We calculated band gap and formation energy for 10 crystals of space group R-3c. The runs used PBEsol in Quantum ESPRESSO. Results are in the table.

\begin{tabular}{lrr}
\hline
crystal & band gap (eV) & formation energy (eV/atom) \\
\hline
Mn2FeTe3 & 0.00 & 0.0365 \\
AgAu2Sn3 & 0.00 & -0.1478 \\
Fe2Se3 & 0.00 & -0.3241 \\
Au2PdSn3 & 0.00 & -0.3271 \\
Cu2Br3 & 0.00 & -0.3724 \\
Sr3As2 & 0.82 & -1.0822 \\
RhF3 & 0.81 & -1.5586 \\
La2O3 & 3.69 & -3.4316 \\
Sc2O3 & 4.21 & -3.6269 \\
Y2O3 & 4.43 & -3.6310 \\
\hline
\end{tabular}

Crystals with a larger band gap mostly have a lower formation energy. Compare Sr3As2 and RhF3. Band gap: 0.82 eV and 0.81 eV. Formation energy: -1.0822 eV/atom and -1.5586 eV/atom. So Sr3As2 has the larger band gap but the higher formation energy.